Below are 7 crystals of space group Pm-3m that contain nitrogen. For each, the volume per atom and density are given. The values come from MACE-MPA-0+D3(BJ) calculations in MACE 0.3.16.

| crystal | volume per atom (Å³) | density (g/cm³) |
|---|---|---|
| Ca3SbN | 22.1 | 3.84 |
| ScIn3N4 | 12.4 | 7.47 |
| Ti3AlN | 13.6 | 4.52 |
| Ba3SbN | 32.5 | 5.61 |
| ScAl3N4 | 9.2 | 4.11 |
| Sc3AlN4 | 10.6 | 4.26 |
| GaAl3N4 | 8.5 | 5.04 |

Of all entries, ScIn3N4 has the highest density: 7.47 g/cm³. At the other end is Ca3SbN, with 3.84 g/cm³. There is no clear link between the density and the volume per atom in these data. The rule is simple. Divide the mean atomic mass in u by the volume per atom in Å³. Then multiply by 1.6605. The result is the density in g/cm³. Crystals that contain aluminium: 4 entries, mean density 4.48 g/cm³. All others: mean density 5.64 g/cm³.